# Outward shift of the neighbours and maximum gap near the Fermi level for a set of sulfur vacancies

This table holds 8 sulfur vacancies. The outward shift of the neighbours and maximum gap near the Fermi level shown for each were calculated with r2SCAN in VASP.

```
crystal    crystal structure                                      defect  mean outward shift of neighbours (Å)  max. gap near the Fermi level (eV)
MgSn2Se2S              P-3m1                 S vacancy, cell of 23 atoms                                 -0.09                               0.454
Hg2SeS                 P-4m2                 S vacancy, cell of 31 atoms                                 -0.06                               0.593
ZrSeS                   Imma                 S vacancy, cell of 23 atoms                                  0.33                               0.698
Cd2SeS                  P3m1   S vacancy (site 1 of 2), cell of 31 atoms                                 -0.28                               1.393
MgCd2S3                 P3m1  S vacancy (next to 4 Cd), cell of 23 atoms                                 -0.36                               1.626
ZnS                   P6_3mc   S vacancy (site 1 of 4), cell of 47 atoms                                 -0.27                               2.415
LiGaS2                Pna2_1   S vacancy (site 1 of 2), cell of 31 atoms                                 -0.11                               2.868
LiHS                  Pmc2_1   S vacancy (site 1 of 2), cell of 23 atoms                                 -1.45                               4.352
```

Of all entries, the S vacancy in LiHS has the largest maximum gap near the Fermi level, at 4.352 eV, and the S vacancy in MgSn2Se2S the smallest, at 0.454 eV. On the whole, maximum gap near the Fermi level falls as outward shift of the neighbours rises in this table, though not in every case. Not every pair fits. The maximum gap near the Fermi level of the S vacancy in ZrSeS is larger than that of the S vacancy in MgSn2Se2S (0.698 eV against 0.454 eV), although the outward shift of the neighbours of the S vacancy in ZrSeS is larger (0.33 Å against -0.09 Å). The S vacancy in LiGaS2 and the S vacancy in Cd2SeS do not follow the tendency either: the S vacancy in LiGaS2 has the larger outward shift of the neighbours (-0.11 Å against -0.28 Å), yet its maximum gap near the Fermi level is larger (2.868 eV against 1.393 eV). A mean maximum gap near the Fermi level of 0.784 eV holds for the 4 crystals that contain selenium, and one of 2.815 eV for all others.